Using FLEUR and the WC method, we computed the Fermi velocity and density of states near the Fermi level for 11 crystals with the antifluorite structure, and the table gathers them in one place. The atomic positions and cell shapes come from an earlier relaxation with r2SCAN, a different method from the one used for the values themselves. The mean atomic mass in the table is not a result of the calculations. It follows directly from the chemical formula.

```
crystal	mean Fermi velocity (×10⁵ m/s)	mean atomic mass (u)	DOS within 0.2 eV of the Fermi level (states/eV per atom)
Al2Ni	8.9	37.6	0.43
Al2Co	5.7	37.6	0.63
Al2Cu	11.4	39.2	0.28
Al2Rh	8.0	52.3	0.48
Al2Pd	10.6	53.5	0.39
Ga2Pd	10.7	82.0	0.38
Al2Ir	8.5	82.1	0.42
Al2Pt	9.9	83.0	0.39
Al2Au	10.9	83.6	0.31
In2Pd	11.4	112.0	0.39
Ga2Au	11.2	112.1	0.31
```

On the whole, the density of states near the Fermi level and the Fermi velocity move in opposite directions: where the density of states near the Fermi level is higher, the Fermi velocity is usually lower. The tendency does not hold everywhere. Compared with Al2Au, In2Pd has a higher density of states near the Fermi level (0.39 states/eV per atom against 0.31 states/eV per atom) but a higher Fermi velocity (11.4 ×10⁵ m/s against 10.9 ×10⁵ m/s). In the series Al2Co 0.63 states/eV per atom, Al2Rh 0.48 states/eV per atom, Al2Ir 0.42 states/eV per atom, only one element changes, moving down a group of the periodic table, and the density of states near the Fermi level falls at every step. The highest density of states near the Fermi level belongs to Al2Co (0.63 states/eV per atom), while Al2Cu has the lowest (0.28 states/eV per atom).